Calculations with PET-OMAD-S in UPET give the elastic constant C44, maximum zone-centre phonon frequency without LO shift, elastic constant C33 and Poisson's ratio of the 12 crystals of space group R3m shown in the table.

```
crystal	C44 (GPa)	max. phonon at Γ, no LO shift (cm⁻¹)	C33 (GPa)	Poisson's ratio
HfWSiC	6.7	654.9	286	0.44
MgHgSe2	11.3	266.3	68	0.38
MgCdSe2	11.8	272.6	74	0.38
ZrHfC	13.0	601.5	219	0.36
TiCdAs2	6.8	302.7	54	0.34
MgZnSe2	15.5	288.6	92	0.34
Ge11Pb3	19.3	261.9	93	0.31
Ga3In2N5	58.3	686.8	322	0.30
AlIn4P5	28.6	426.9	128	0.29
Ga3AlAs4	32.4	359.4	130	0.26
GeSnTeSe	33.1	162.2	51	0.25
Y2Sc2AlN5	124.2	648.1	393	0.23
```

In general, the higher the elastic constant C33, the higher the maximum zone-centre phonon frequency without LO shift, although the trend is not strict. Compare Ge11Pb3 and TiCdAs2: the elastic constant C33 is 93 GPa for Ge11Pb3 and 54 GPa for TiCdAs2, so Ge11Pb3 has the higher elastic constant C33. Its maximum zone-centre phonon frequency without LO shift, however, is lower: 261.9 cm⁻¹ against 302.7 cm⁻¹.